I calculated the minimum direct gap, electron affinity and ionisation energy of 12 films that contain aluminium with PBE+D3 in SIESTA and list the results in the table below. The structures used here had been relaxed beforehand with PBEsol, a different method.

| crystal | crystal structure | film | minimum direct gap (eV) | electron affinity (eV) | ionisation energy (eV) |
|---|---|---|---|---|---|
| AlGaO3(11-20) | R3c | 9.8 Å | 2.3 | 4.757 | 7.0 |
| Al3AsP2(11-20) | P3m1 | 3.9 Å | 2.3 | 3.560 | 5.7 |
| Al3Ga2As3P2(100) | Imm2 | 5.9 Å | 0.6 | 4.922 | 5.1 |
| AlGa2AsP2(11-20) | P3m1 | 7.8 Å | 1.5 | 4.073 | 5.3 |
| Al2GaInSb4(010) | Cm | 4.4 Å | 1.5 | 3.489 | 4.8 |
| Al2O3(001) | C2/m | 10.9 Å | 2.8 | 3.822 | 6.6 |
| Al4GaSb3P2(11-20) | R3m | 4.2 Å | 1.7 | 3.543 | 5.2 |
| AlInCdO4(11-20) | R3m | 8.3 Å | 1.3 | 4.551 | 5.8 |
| InAlN2(11-20) | P3m1 | 9.9 Å | 1.1 | 4.010 | 5.2 |
| AlGaInN3(001) | P2_1 | 4.9 Å | 1.4 | 4.383 | 5.8 |
| AlInO3(11-20) | R3c | 7.7 Å | 1.8 | 4.723 | 6.6 |
| AlGaInSb3(100) | Imm2 | 8.9 Å | 0.7 | 3.739 | 4.5 |

Crystals with a higher ionisation energy tend to have a larger minimum direct gap as well. An exception: AlInCdO4(11-20) has a higher ionisation energy than Al4GaSb3P2(11-20) (5.8 eV against 5.2 eV), yet its minimum direct gap of 1.3 eV is smaller than the 1.7 eV of Al4GaSb3P2(11-20). Likewise, the ionisation energy of InAlN2(11-20) (5.2 eV) is higher than that of Al2GaInSb4(010) (4.8 eV), while the minimum direct gap of InAlN2(11-20) (1.1 eV) is smaller than that of Al2GaInSb4(010) (1.5 eV). In terms of minimum direct gap, Al2O3(001) (2.8 eV) and Al3Ga2As3P2(100) (0.6 eV) mark the two ends of the set.